The following values of distance to the site's neighbours and maximum gap near the Fermi level were obtained by calculation for 10 point defects in crystals that contain tellurium. All calculations used LDA as implemented in VASP.

| crystal | crystal structure | defect | mean distance to neighbours (Å) | max. gap near the Fermi level (eV) |
|---|---|---|---|---|
| GeSb2Te2S2 | – | 12.5% Sn, sheet | 2.7229 | 0.22 |
| Sb2TeSe2 | – | 25% Si, sheet | 2.6581 | 0.25 |
| Pb4Te2SeS | R3m | 6.25% Al | 2.7871 | 0.26 |
| GeSb2Te3Se | – | 12.5% Sn, sheet | 3.0516 | 0.29 |
| GaInTeSe | R3m | 14.3% I, −1.5% biaxial strain in the (0001) plane | 2.7961 | 0.31 |
| SnSb2Te4 | – | Ga-doped, sheet, cell of 28 atoms | 2.9707 | 0.54 |
| Sb2Te3 | – | 4.76% Bi, sheet | 3.1040 | 0.55 |
| MoTe2 | – | 25% Re, sheet | 2.6644 | 0.62 |
| BiSbTeSe2 | – | S-doped, sheet, cell of 20 atoms | 2.6898 | 0.84 |
| ZnTe | zinc blende | Se-doped, cell of 32 atoms | 2.4543 | 1.23 |

The largest distance to the site's neighbours in the table is that of Sb2Te3 with 4.76% Bi, at 3.1040 Å, and the smallest is that of Se-doped ZnTe, at 2.4543 Å. Within this set, the maximum gap near the Fermi level gives no clear indication of the distance to the site's neighbours. The mean distance to the site's neighbours is 2.8662 Å among the 6 crystals that contain antimony and 2.6755 Å among the remainder.